The table lists volume per atom, density and minimum direct gap for 15 crystals that contain antimony, calculated with revPBE in GPAW. The mean atomic mass is derived from the formula alone.

| crystal | structure | mean atomic mass (u) | volume per atom (Å³) | density (g/cm³) | minimum direct gap (eV) |
|---|---|---|---|---|---|
| AlSb | wurtzite | 74.37 | 30.64 | 4.030 | 0.97 |
| B2SbAs | P3m1 | 54.58 | 16.32 | 5.554 | 0.94 |
| Al2SbAs | P3m1 | 62.66 | 27.22 | 3.823 | 0.29 |
| PbSb2O6 | P-31m | 60.75 | 15.52 | 6.499 | 2.47 |
| Li2TaSbO6 | R3 | 41.26 | 10.99 | 6.236 | 3.36 |
| AlSb | zinc blende | 74.37 | 30.61 | 4.034 | 1.24 |
| Al3SbAsP | Imm2 | 51.43 | 25.02 | 3.413 | 1.18 |
| BSb | zinc blende | 66.28 | 18.50 | 5.950 | 2.39 |
| InAlSb2 | R3m | 96.33 | 33.65 | 4.754 | 0.19 |
| Al4SbAs3 | Pmm2 | 56.81 | 25.53 | 3.695 | 0.95 |
| InAlSb2 | P-4m2 | 96.33 | 33.58 | 4.764 | 0.27 |
| GaAlSb2 | R3m | 85.06 | 30.62 | 4.612 | 0.16 |
| Al2GaSb2As | Imm2 | 73.69 | 28.42 | 4.306 | 0.44 |
| AlGa3Sb2P2 | Amm2 | 67.70 | 25.80 | 4.357 | 0.17 |
| Al2SbAs | P-4m2 | 62.66 | 27.17 | 3.830 | 0.74 |

- Of all entries, Li2TaSbO6 has the largest minimum direct gap (3.36 eV) and GaAlSb2 the smallest (0.16 eV).
- As volume per atom rises, minimum direct gap mostly falls.
- Against this tendency, the volume per atom of AlSb (wurtzite) exceeds that of AlGa3Sb2P2 (30.64 Å³ against 25.80 Å³), while its minimum direct gap is larger: 0.97 eV against 0.17 eV.
- The 11 entries that contain aluminium average 0.60 eV in minimum direct gap, against 2.29 eV for all other entries.